The table below lists the density and lattice parameter c of 12 crystals of space group P-3m1 that contain nitrogen. All values were calculated with optB88-vdW using CP2K 2026.2.

```
crystal  density (g/cm³)   c (Å)
Hf2CN4             8.220  8.0557
TaNbN2            11.412  5.8862
Zr2TiN3            6.617  7.7620
TiTaN2            10.264  5.5680
ZrTaN2            10.681  5.8767
Zr2CN              6.780  5.5906
ZrTa2N3           12.282  7.7434
ZrV2N3             6.555  7.3448
ZrTi2N3            6.034  7.5782
Zr2HfN3            9.267  7.9611
TiNb2N3            7.320  7.6994
HfNb2N3           10.147  7.8090
```

The density and the lattice parameter c seem to vary independently of each other in this table. Of all the crystals listed, Hf2CN4 has the largest lattice parameter c, at 8.0557 Å. The smallest lattice parameter c belongs to TiTaN2, at 5.5680 Å. TiTaN2 and HfNb2N3 have nearly the same density (10.264 g/cm³ and 10.147 g/cm³), but clearly different lattice parameters c: 5.5680 Å and 7.8090 Å. On average, the lattice parameter c is 6.2686 Å for the 4 crystals that contain tantalum and 7.4751 Å for the rest.